The table below holds Debye temperature and elastic constant C11 for 14 crystals of space group P4/mmm. All values were calculated with PBEsol using GPAW.

| crystal | elastic Debye temperature (K) | C11 (GPa) |
|---|---|---|
| Pb4Te3Se | 190.19 | 83.7 |
| CsMg4As2P | 278.78 | 82.8 |
| Ge2TeSe | 315.28 | 123.5 |
| CaHfSO2 | 459.69 | 363.6 |
| CuPbO2 | 321.84 | 248.7 |
| Ta2IrW | 292.67 | 373.9 |
| NaPbO2 | 367.38 | 161.7 |
| NbAlCo2 | 510.37 | 335.1 |
| AuSn | 83.28 | 96.2 |
| BaSrHf2O6 | 494.78 | 361.9 |
| Al2PtMo | 354.35 | 279.5 |
| CaTaNO2 | 591.87 | 459.0 |
| GaInSe2 | 217.85 | 84.7 |
| Cs2CuBiF6 | 204.81 | 108.2 |

Crystals with a higher elastic constant C11 mostly have a higher Debye temperature as well. Ta2IrW vs NaPbO2: the elastic constant C11 of Ta2IrW is higher (373.9 GPa vs 161.7 GPa), its Debye temperature lower (292.67 K vs 367.38 K). Contrary to the trend. AuSn and CsMg4As2P also go against the trend: AuSn has the higher elastic constant C11 (96.2 GPa vs. 82.8 GPa), but its Debye temperature is lower (83.28 K vs. 278.78 K). Range of Debye temperature: from 83.28 K for AuSn to 591.87 K for CaTaNO2. 5 crystals contain oxygen. Their mean Debye temperature is 447.11 K, against 271.95 K for the rest.